## Calculated mean nearest-neighbour distance and minimum direct gap of sheets that contain silicon

Calculations with r2SCAN+D3(BJ) in the unnamed plane-wave code gave the mean nearest-neighbour distance and minimum direct gap listed here for 6 sheets that contain silicon.

```
crystal	form	mean nearest-neighbour distance (Å)	minimum direct gap (eV)
SiS2	parallel, S over a deeper S	2.3018	2.37
ScSiSe3	2 layers	2.3668	1.63
SiTe2	single layer	2.5143	1.74
SiSbTe3	single layer	2.5909	1.59
YSiTe3	single layer	2.5924	1.45
SiBiTe3	3 layers	2.6059	1.32
```

Crystals with a larger mean nearest-neighbour distance mostly had a smaller minimum direct gap. One exception was SiTe2: its mean nearest-neighbour distance was larger than that of ScSiSe3 (2.5143 Å against 2.3668 Å), yet its minimum direct gap was larger (1.74 eV against 1.63 eV). The smallest minimum direct gap in the table belonged to SiBiTe3 (1.32 eV), the largest to SiS2 (2.37 eV).